# Crystals of space group I-4m2 that contain sulfur: density and volume per atom

For 7 crystals of space group I-4m2 that contain sulfur, the density and volume per atom are given in the following table. The values were obtained from calculations with PET-OMat-S in UPET.

```
crystal	density (g/cm³)	volume per atom (Å³)
In2GeS4	4.6	22.293
Zn3TeS2	4.6	23.126
Mg5Te2S3	2.9	27.143
Cd3TeS2	5.0	29.305
Hg3TeS2	7.3	30.126
Hg5TeSe2S2	7.4	30.380
Pb5SeS4	5.5	37.246
```

The largest volume per atom in the table is found for Pb5SeS4 (37.246 Å³), and the smallest volume per atom for In2GeS4 (22.293 Å³). A larger volume per atom mostly goes with a higher density in this table, but not in every case. The trend does not hold everywhere. Compared with In2GeS4, Mg5Te2S3 has a larger volume per atom (27.143 Å³ against 22.293 Å³), but its density is lower (2.9 g/cm³ against 4.6 g/cm³). Density equals mean atomic mass divided by volume per atom. With the mass in u and the volume in Å³, a factor of 1.6605 converts the quotient to g/cm³. A single element is replaced by the next one down its group in the series Zn3TeS2 23.126 Å³, Cd3TeS2 29.305 Å³, Hg3TeS2 30.126 Å³. At each step, the volume per atom rises.